**Table of volume per atom and formation energy for crystals that contain copper**

For 8 crystals that contain copper, we calculated the volume per atom and formation energy with MACE-MPA-0, using MACE 0.3.16. The results are collected in the table below.

| crystal | volume per atom (Å³) | formation energy (eV/atom) |
|---|---|---|
| CuIr (WC type) | 13.4 | 0.100 |
| TaCu3S4 (P-43m) | 21.4 | -0.628 |
| GdCuAs2 (P4/nmm) | 19.4 | -0.833 |
| In2Cu3Ag (Amm2) | 16.4 | 0.064 |
| SrCu3AuSb2 (R3m) | 20.7 | -0.250 |
| LaYCu2O4 (P2/m) | 17.1 | -2.481 |
| AlCuRh (Fmmm) | 14.0 | -0.214 |
| Co2NiCu (Imm2) | 11.2 | 0.095 |

The formation energy ranges from -2.481 eV/atom for LaYCu2O4 to 0.100 eV/atom for CuIr. Crystals with a larger volume per atom tend to have a lower formation energy, though not necessarily without exceptions. One departure concerns TaCu3S4 and LaYCu2O4. With 21.4 Å³, TaCu3S4 has a larger volume per atom than LaYCu2O4 with 17.1 Å³, but its formation energy is higher: -0.628 eV/atom compared with -2.481 eV/atom.